**Elastic constant C13 and elastic constant C44: crystals that contain zinc**

We calculated the elastic constant C13 and elastic constant C44 of 12 crystals that contain zinc with WC, using SIESTA 5.4.2. The table collects the results. Mean atomic mass comes straight from the formula, not from the calculations.

| crystal | structure | mean atomic mass (u) | C13 (GPa) | C44 (GPa) |
|---|---|---|---|---|
| ZnSiTe3 | R3c | 95.3 | 44.83 | 10.4 |
| Li2Zn | P6/mmm | 26.4 | 7.07 | 12.4 |
| ZnHgS2 | P6_3mc | 82.5 | 50.81 | 13.3 |
| Zn3Cd2Se2S3 | R3m | 67.5 | 40.78 | 14.9 |
| Zn3CdSeS3 | P3m1 | 60.5 | 45.09 | 16.8 |
| Zn2TeS | P3m1 | 72.6 | 40.35 | 17.8 |
| ZnS | P4_2/mnm | 48.7 | 58.11 | 25.5 |
| ZnAlPSe | R3m | 50.6 | 40.19 | 32.5 |
| ZnCdO2 | P-4m2 | 52.4 | 119.10 | 33.5 |
| ZnO | P4_2/mnm | 40.7 | 123.66 | 37.8 |
| ZnCu2SiS4 | I-4 | 43.6 | 81.16 | 46.9 |
| TiZn2PbO6 | R3 | 48.2 | 121.52 | 57.7 |

The elastic constant C13 ranges from 7.07 GPa for Li2Zn up to 123.66 GPa for ZnO. Crystals with a higher elastic constant C13 mostly have a higher elastic constant C44 too.

Compare ZnHgS2 and ZnAlPSe. The elastic constant C13 of ZnHgS2 is higher, 50.81 GPa against 40.19 GPa, but its elastic constant C44 is lower: 13.3 GPa against 32.5 GPa. ZnO and TiZn2PbO6 have nearly the same elastic constant C13, 123.66 GPa and 121.52 GPa, but clearly different elastic constants C44: 37.8 GPa against 57.7 GPa.